Calculations with PBE in the unnamed plane-wave code gave the work function, density of states near the Fermi level, mean nearest-neighbour distance and surface energy of 8 films with (001) faces, which are listed here.

| crystal | crystal structure | film | work function (eV) | DOS within 0.2 eV of the Fermi level (states/eV per atom) | mean nearest-neighbour distance (Å) | surface energy (J/m²) |
|---|---|---|---|---|---|---|
| TiSe(001) | Pnma | 12.5 Å | 3.971 | 1.2 | 2.532 | 1.081 |
| Ti6CN5(001) | Cmmm | 12.8 Å | 2.964 | 0.4 | 2.084 | 1.141 |
| Al2Co(001) | I4/mmm | 12.4 Å | 3.090 | 0.8 | 2.500 | 1.660 |
| FeNi2(001) | I4/mmm | 10.6 Å | 4.524 | 0.9 | 2.472 | 2.101 |
| AlCo(001) | P2_13 | 6.9 Å | 4.468 | 1.2 | 2.318 | 2.177 |
| Hf2Cd(001) | I4/mmm | 6.9 Å | 4.082 | 2.1 | 3.099 | 2.607 |
| HfTiN2(001) | Pmmn | 12.5 Å | 3.640 | 0.5 | 2.144 | 2.691 |
| W2Mo5(001) | C2/m | 15.7 Å | 3.825 | 0.7 | 2.663 | 3.159 |

No consistent relation between the surface energy and the mean nearest-neighbour distance is apparent here.